## Calculated effective hole mass and effective electron mass of crystals of space group Pm

For 9 crystals of space group Pm, the table lists effective hole mass and effective electron mass. These are calculated values, obtained with GLLB-SC in GPAW 26.7.0. I should mention that the crystal structures were relaxed beforehand with PBE+D3(BJ), not with the method used here. The mean atomic mass isn't a calculated result, of course: it follows directly from the formula.

```
crystal,mean atomic mass (u),hole mass (mₑ),electron mass (mₑ)
Bi2Sb2Te5Se,137.8,0.087,0.12
Bi3SbTe4Se2,141.7,0.096,0.11
Bi3SbTe3S3,122.8,0.237,0.23
PtSnSe2S2,89.3,0.330,0.73
Bi4Sb4Te3Se3S6,106.8,0.617,0.23
W2Mo2SeS7,71.9,0.752,0.65
W2Mo2Se3S5,79.7,0.811,0.65
TaVSe5,89.5,1.302,1.66
Mo4Te3Se2S3,85.1,1.492,0.55
```

The table suggests that the mean atomic mass tends to be lower in crystals whose effective hole mass is larger, at least as a rule. TaVSe5 goes against this: its effective hole mass is larger than that of W2Mo2SeS7 (1.302 mₑ against 0.752 mₑ), yet its mean atomic mass is higher (89.5 u against 71.9 u). The effective hole mass is largest for Mo4Te3Se2S3, at 1.492 mₑ, and smallest for Bi2Sb2Te5Se, at 0.087 mₑ.